A table of crystals of space group R3m that contain germanium and their density and minimum optical phonon frequency

This table covers 16 crystals of space group R3m that contain germanium. Its columns show the density and minimum optical phonon frequency. Each value is the result of a calculation with PET-MAD-S 1.6, done in UPET 0.3.1.

| crystal | density (g/cm³) | min. optical phonon at Γ (cm⁻¹) |
|---|---|---|
| SiGe | 3.908 | 99.33 |
| Si8GeSnC10 | 4.019 | 62.80 |
| Si2GeSn | 4.256 | 62.54 |
| MgGeN2 | 4.345 | 172.02 |
| Si3Ge7 | 4.475 | 46.76 |
| Si4GeSn5 | 4.704 | 27.67 |
| ZnGeAsP | 4.710 | 73.40 |
| Si2Ge7Sn | 4.830 | 39.93 |
| Zr2Si3Ge4C | 5.171 | -41.65 |
| Si6GePb3 | 5.463 | 29.49 |
| Hf2Si3Ge5 | 5.598 | -29.79 |
| GeSn2Pb | 6.323 | 29.98 |
| GeSb2Te3Se | 6.478 | -48.79 |
| GeSn5C4 | 6.570 | 40.47 |
| Hf2Si3Ge4C | 6.928 | -34.35 |
| Nb5Ge2SnC2 | 6.975 | -53.26 |

MgGeN2 has the highest minimum optical phonon frequency in the table, at 172.02 cm⁻¹. Nb5Ge2SnC2 has the lowest, at -53.26 cm⁻¹. Sort the crystals by minimum optical phonon frequency, and the density mostly falls as you go. Not every crystal fits. GeSn5C4 has a higher minimum optical phonon frequency than Zr2Si3Ge4C, 40.47 cm⁻¹ against -41.65 cm⁻¹. Yet its density is higher, 6.570 g/cm³ against 5.171 g/cm³. Look for negative numbers among the phonon frequencies. Each one stands for an imaginary frequency. Its presence means this form of the crystal is not stable. Whether all of these crystals can be made is a separate question. These calculations do not answer it. Some of the crystals are known only on paper.